In the following table I have gathered the ionisation energy, electron affinity and minimum direct gap of 8 films that contain zirconium, which were obtained from SCAN calculations carried out in VASP 6.6.1. The crystal structures used here had already been relaxed with r2SCAN before these calculations were carried out.

| crystal | crystal structure | film | ionisation energy (eV) | electron affinity (eV) | minimum direct gap (eV) |
|---|---|---|---|---|---|
| ZrCoBi(110) | half-Heusler | 4.4 Å | 4.030 | 3.71 | 0.5 |
| ZrSiSe(100) | P4/nmm | 7.2 Å | 4.865 | 4.65 | 0.3 |
| ZrTiO4(001) | P2_1 | 5.1 Å | 4.878 | 1.77 | 3.1 |
| ZrSeS(110) | Imma | 10.7 Å | 6.024 | 5.16 | 0.9 |
| ZrHfS4(100) | I-4m2 | 5.1 Å | 6.535 | 4.92 | 1.9 |
| Zr2HfS6(10-10) | P-3m1 | 8.1 Å | 6.771 | 5.21 | 1.6 |
| ZrSiGe2O8(100) | Cmmm | 9.3 Å | 7.184 | 5.78 | 1.4 |
| ZrHfTi2O8(100) | Imm2 | 10.1 Å | 7.441 | 5.41 | 2.0 |

Crystals with a higher ionisation energy tend to have a larger electron affinity as well, although this is a general tendency and not a strict rule. When ZrTiO4(001) and ZrCoBi(110) are compared, the tendency is reversed: ZrTiO4(001) has the higher ionisation energy, 4.878 eV against 4.030 eV, yet its electron affinity is smaller, 1.77 eV against 3.71 eV.